For 7 crystals that contain gold, the table gives density of states near the Fermi level, Poisson's ratio and elastic constant C12. The values come from r2SCAN calculations that I run in VASP. The column with the mean atomic mass needs no calculation beyond the formula.

| crystal | DOS within 0.2 eV of the Fermi level (states/eV per atom) | mean atomic mass (u) | Poisson's ratio | C12 (GPa) |
|---|---|---|---|---|
| Ta3Au (Pm-3n) | 1.362 | 185 | 0.34 | 114 |
| NiAu2Sn (P4/mmm) | 0.590 | 143 | 0.43 | 130 |
| Ca6AuSiN2 (Fm-3m) | 0.573 | 49 | 0.23 | 34 |
| YAu (CsCl type) | 0.531 | 143 | 0.33 | 70 |
| LuAu (CsCl type) | 0.463 | 186 | 0.31 | 79 |
| InAu3 (Cu3Au type) | 0.291 | 176 | 0.45 | 121 |
| Au2Sn (I4/mmm) | 0.284 | 171 | 0.41 | 79 |

The Poisson's ratio is highest for InAu3, at 0.45, and lowest for Ca6AuSiN2, at 0.23. The Poisson's ratio and the elastic constant C12 mostly go together. A higher Poisson's ratio usually comes with a higher elastic constant C12. YAu and LuAu go against this: YAu has the higher Poisson's ratio (0.33 against 0.31), yet its elastic constant C12 is lower, 70 GPa against 79 GPa.